Each row holds one of 11 films with (11-20) faces. The columns give mean nearest-neighbour distance, band gap, density of states near the Fermi level and surface energy. The values come from calculations with PBE in VASP.

```
crystal         crystal structure   film  mean nearest-neighbour distance (Å)  band gap (eV)  DOS within 0.2 eV of the Fermi level (states/eV per atom)  surface energy (J/m²)
AgRu(11-20)               WC type  8.1 Å                                2.554          0.000                                                        1.1                  1.139
PdBi(11-20)             NiAs type  6.5 Å                                2.803          0.000                                                        0.8                  0.717
MgHf(11-20)               WC type  7.6 Å                                2.950          0.000                                                        1.1                  1.318
TaWN2(11-20)                P-6m2  8.7 Å                                2.130          0.000                                                        0.4                  2.039
FeCo(11-20)                  R-3m  8.9 Å                                2.438          0.000                                                        1.2                  2.348
Al4CoRh(11-20)               R-3m  6.1 Å                                2.419          0.000                                                        0.6                  1.428
HfGa(11-20)               WC type  6.2 Å                                2.813          0.000                                                        0.7                  1.274
AlWCN(11-20)                 P3m1  6.2 Å                                1.924          0.000                                                        0.3                  1.652
MnCrTe2(11-20)              P-3m1  8.4 Å                                2.740          0.000                                                        0.6                  0.486
WSiN2(11-20)                 P3m1  5.8 Å                                1.837          0.000                                                        0.2                  1.924
VN(11-20)                 WC type  5.5 Å                                1.960          0.000                                                        0.8                  3.157
```

The mean nearest-neighbour distance and the surface energy tend to move in opposite directions in this table. One exception is MgHf(11-20). Its mean nearest-neighbour distance of 2.950 Å exceeds the 2.740 Å of MnCrTe2(11-20). Its surface energy, 1.318 J/m², is nevertheless higher than the 0.486 J/m² of MnCrTe2(11-20).